Table of density, formation energy and volume per atom for crystals of three elements

Each of the 7 crystals of three elements in this table has its density, formation energy and volume per atom given, calculated with r2SCAN in VASP 6.6.1.

\begin{tabular}{lrrrr}
\hline
crystal & structure & density (g/cm³) & formation energy (eV/atom) & volume per atom (Å³) \\
\hline
CaTaO3 & cubic perovskite & 6.99 & -3.03 & 12.8 \\
Li2TlSe2 & I4/mmm & 5.65 & -0.85 & 22.1 \\
Hf5NbC6 & C2/m & 11.99 & -1.12 & 12.2 \\
SiGe4Sn & P2\_1 & 5.04 & 0.04 & 24.0 \\
GeSn6C5 & Pmm2 & 6.57 & 0.71 & 17.8 \\
SiSn5N8 & Pm & 5.69 & 0.00 & 15.3 \\
GaAlN2 & Pm & 4.75 & -1.18 & 10.9 \\
\hline
\end{tabular}

- The volume per atom ranges from 10.9 Å³ for GaAlN2 up to 24.0 Å³ for SiGe4Sn.
- Crystals with a higher formation energy mostly have a larger volume per atom too.
- CaTaO3 and Hf5NbC6 are one counterexample. The formation energy of Hf5NbC6 (-1.12 eV/atom) is higher than that of CaTaO3 (-3.03 eV/atom), but the volume per atom of Hf5NbC6 (12.2 Å³) is smaller than that of CaTaO3 (12.8 Å³).
- Averaged over the 3 crystals that contain tin, the volume per atom is 19.0 Å³. Over the remaining ones it is 14.5 Å³.